Calculated maximum shift of a host atom and gap between filled and empty levels: point defects in crystals that contain sulfur

Calculated maximum shift of a host atom and gap between filled and empty levels are given here for 13 point defects in crystals that contain sulfur. The method is LDA, and the program is GPAW.

\begin{tabular}{lrrrr}
\hline
crystal & crystal structure & defect & max. shift of a host atom (Å) & gap between filled and empty levels (eV) \\
\hline
Cd6Te2SeS3 & P3m1 & Te vacancy (site 1 of 2), cell of 35 atoms & 0.72 & 0.00 \\
Ge2TeS & Cm & S vacancy, cell of 35 atoms & 0.33 & 0.00 \\
ZnGa2Se2S2 & Cmm2 & H interstitial, cell of 29 atoms & 0.28 & 0.00 \\
Ti2Ge2SeS & P4mm & H interstitial, cell of 25 atoms & 0.28 & 0.00 \\
Al2SeS & P-6m2 & Se vacancy, cell of 31 atoms & 0.25 & 0.76 \\
Cd2Sn2Se3S & R3m & Cd vacancy (next to 3 S and 3 Se), cell of 31 atoms & 0.20 & 0.00 \\
HfS2 & – & S-on-Hf antisite, sheet, cell of 36 atoms & 0.17 & 1.23 \\
AlGa2InS6 & R3 & In-on-Ga antisite (site 1 of 2), cell of 30 atoms & 0.13 & 1.05 \\
WS2 & – & W-on-S antisite, sheet, cell of 36 atoms & 0.11 & 0.10 \\
MoS2 & – & S vacancy, sheet, cell of 35 atoms & 0.07 & 1.04 \\
ZrSiS & P4/nmm & S vacancy, cell of 23 atoms & 0.05 & 0.00 \\
Pt3Se5S & – & Pt-on-Se antisite (site 3 of 5), sheet, cell of 27 atoms & 0.03 & 1.27 \\
W2MoS6 & – & Mo-on-W antisite (site 1 of 2), sheet, cell of 27 atoms & 0.00 & 1.86 \\
\hline
\end{tabular}

A larger maximum shift of a host atom mostly goes with a smaller gap between filled and empty levels. This is a tendency, not a strict rule. The tendency fails for the Se vacancy in Al2SeS and the S vacancy in ZrSiS. The maximum shift of a host atom is 0.25 Å for the Se vacancy in Al2SeS and 0.05 Å for the S vacancy in ZrSiS. The gap between filled and empty levels is 0.76 eV for the Se vacancy in Al2SeS and 0.00 eV for the S vacancy in ZrSiS, so that of the Se vacancy in Al2SeS is larger. Of the crystals in the table, the Te vacancy in Cd6Te2SeS3 has the largest maximum shift of a host atom, at 0.72 Å. The smallest maximum shift of a host atom belongs to the Mo-on-W antisite in W2MoS6, at 0.00 Å. The mean maximum shift of a host atom is 0.29 Å for crystals that contain selenium. There are 6 of them. The remaining crystals average 0.12 Å.